The following table lists 9 point defects in crystals that contain nitrogen together with their outward shift of the neighbours and defect formation energy, values that were obtained from PET-OMat-S calculations carried out in UPET.

```
crystal      crystal structure                                               defect  mean outward shift of neighbours (Å)  defect formation energy (eV)
Ti2CN                     R-3m                    C-on-N antisite, cell of 28 atoms                                 -0.01                         1.800
InAlN2                    P3m1           In vacancy (site 1 of 3), cell of 35 atoms                                  0.10                         5.755
HfTi2N2O                  I4mm                  Ti-on-Hf antisite, cell of 30 atoms                                 -0.02                        -0.099
Al3Ga3In2N8                 Pm    Al-on-Ga antisite (site 1 of 3), cell of 32 atoms                                 -0.05                        -1.772
MoN                     P6_3mc           Mo vacancy (site 2 of 2), cell of 31 atoms                                  0.00                         1.266
Al2GaInN4                  I-4                  Ga-on-In antisite, cell of 32 atoms                                 -0.14                        -1.093
ScAlN2                  P4/mmm                         Sc vacancy, cell of 63 atoms                                  0.04                         8.674
NbMoCN                    P3m1                          N vacancy, cell of 35 atoms                                  0.07                         2.212
Sc4AlN5                   C2/m  N vacancy (next to 1 Al and 5 Sc), cell of 29 atoms                                  0.07                         3.478
```

There is a general tendency for the outward shift of the neighbours to increase along with the defect formation energy: a higher defect formation energy usually goes together with a larger outward shift of the neighbours. The Sc vacancy in ScAlN2 runs against this tendency: its defect formation energy of 8.674 eV is higher than that of the N vacancy in NbMoCN (2.212 eV), yet its outward shift of the neighbours, 0.04 Å, is smaller than the 0.07 Å found for the N vacancy in NbMoCN. Of all the crystals listed, the Sc vacancy in ScAlN2 shows the highest defect formation energy (8.674 eV), while the lowest defect formation energy belongs to the Al-on-Ga antisite in Al3Ga3In2N8 (-1.772 eV).